### Crystals of space group Pm-3m that contain silicon: minimum optical phonon frequency, elastic constant C11 and density

Below are 6 crystals of space group Pm-3m that contain silicon. For each one the minimum optical phonon frequency, elastic constant C11 and density were calculated with PBEsol, using VASP 6.6.1.

| crystal | min. optical phonon at Γ (cm⁻¹) | C11 (GPa) | density (g/cm³) |
|---|---|---|---|
| Ca3SiO | 133 | 139 | 2.70 |
| Sr3SiO | 70 | 112 | 4.09 |
| MgNi3Si | −158 | 298 | 5.20 |
| AlFe3Si | −108 | 344 | 5.26 |
| Cd3SiO | −85 | 108 | 6.81 |
| Hf3SiN4 | −392 | 521 | 11.47 |

The minimum optical phonon frequency and the density mostly move in opposite ways. A crystal with a higher minimum optical phonon frequency usually has a lower density. The trend has exceptions. One is Cd3SiO. Its minimum optical phonon frequency is −85 cm⁻¹, above the −158 cm⁻¹ of MgNi3Si. But its density, 6.81 g/cm³, is higher than the 5.20 g/cm³ of MgNi3Si. On average, the density is 4.53 g/cm³ for the crystals that contain oxygen, of which there are 3. It is 7.31 g/cm³ for the rest.

Some entries in the table carry a minus sign. These are imaginary frequencies, written as negative numbers. We conclude that the structure is not stable in this form.